### A table of distance to the site's neighbours and change in volume per atom for boron-doped crystals that contain germanium

The table lists the distance to the site's neighbours and change in volume per atom of 7 boron-doped crystals that contain germanium, all calculated with MACE-MPA-0 in MACE.

```
crystal   crystal structure                                                               defect  mean distance to neighbours (Å)  change in volume (%)
Ge2SiN4               I-42d                                            B-doped, cell of 28 atoms                             1.61                -4.670
GeO2                   Pbcn                                            B-doped, cell of 24 atoms                             1.88                -0.882
Si5GeC4                  Cm                                            B-doped, cell of 30 atoms                             1.95                 0.980
WGe2SnO8               Cmm2                                            B-doped, cell of 24 atoms                             2.06                 1.214
Si5Ge                 I-4m2                                            B-doped, cell of 30 atoms                             2.09                -3.039
SiGe                   P3m1                                            B-doped, cell of 24 atoms                             2.14                -3.356
Si3Ge                   R3m  B-doped, +4.5% biaxial strain in the (0001) plane, cell of 28 atoms                             2.19                -1.237
```

The distance to the site's neighbours ranges from 1.61 Å for B-doped Ge2SiN4 up to 2.19 Å for B-doped Si3Ge. For these crystals, there is no evident connection between the distance to the site's neighbours and the change in volume per atom.